**A table of substitution energy and distance to the site's neighbours for selenium-doped crystals that contain sulfur**

All values in the table are calculated results: the substitution energy and distance to the site's neighbours of 9 selenium-doped crystals that contain sulfur, obtained with SevenNet-0 in SevenNet.

| crystal | crystal structure | defect | substitution energy (eV) | mean distance to neighbours (Å) |
|---|---|---|---|---|
| NaS2 | I-42d | Se-doped, cell of 24 atoms | 0.05 | 2.266 |
| KS | P-62m | Se-doped, cell of 36 atoms | 0.00 | 2.312 |
| Cu2GeS3 | Imm2 | Se-doped, cell of 30 atoms | 0.24 | 2.413 |
| FeAsS | P2_1/c | Se-doped, cell of 36 atoms | 0.23 | 2.415 |
| LaCuSO | P4/nmm | Se-doped, cell of 32 atoms | 0.11 | 2.589 |
| Sr3Sc2Cu2S2O5 | I4/mmm | Se-doped, cell of 28 atoms | 0.08 | 2.610 |
| ZnS | R3m | Se-doped, cell of 30 atoms | 3.02 | 2.616 |
| CdS | P6_3mc | Se-doped, cell of 48 atoms | 0.04 | 2.667 |
| ZrSn3S8 | R-3m | Se-doped, cell of 24 atoms | 0.05 | 2.710 |

Comparing the substitution energy with the distance to the site's neighbours does not show a clear pattern for these crystals. The defects are neutral, and their energies refer to atoms exchanged with the pure elements.